# Results on formation energy and volume per atom for crystals of space group Amm2 that contain hafnium

This report covers 6 crystals of space group Amm2 that contain hafnium. Their formation energy and volume per atom were obtained from SevenNet-0 calculations carried out in SevenNet 0.13.0 and are given in the following table.

| crystal | formation energy (eV/atom) | volume per atom (Å³) |
|---|---|---|
| LiMg14Hf | 0.05 | 22.44 |
| HfVSi4 | −0.44 | 14.76 |
| Hf2Al3Au3 | −0.50 | 17.67 |
| ZrHfSO3 | −2.86 | 15.07 |
| Hf3TiO8 | −3.37 | 11.03 |
| ZrHf3O8 | −3.48 | 11.39 |

The volume per atom ranges from 11.03 Å³ for Hf3TiO8 to 22.44 Å³ for LiMg14Hf. The table shows a tendency for volume per atom and formation energy to increase together, though not without exceptions. One departure from the trend concerns Hf2Al3Au3 and HfVSi4. With a volume per atom of 17.67 Å³, Hf2Al3Au3 lies above HfVSi4 at 14.76 Å³, but its formation energy, −0.50 eV/atom, is lower than that of HfVSi4, −0.44 eV/atom. Taking separately the 3 crystals that contain oxygen, one obtains a mean volume per atom of 12.50 Å³. The other crystals give a mean of 18.29 Å³.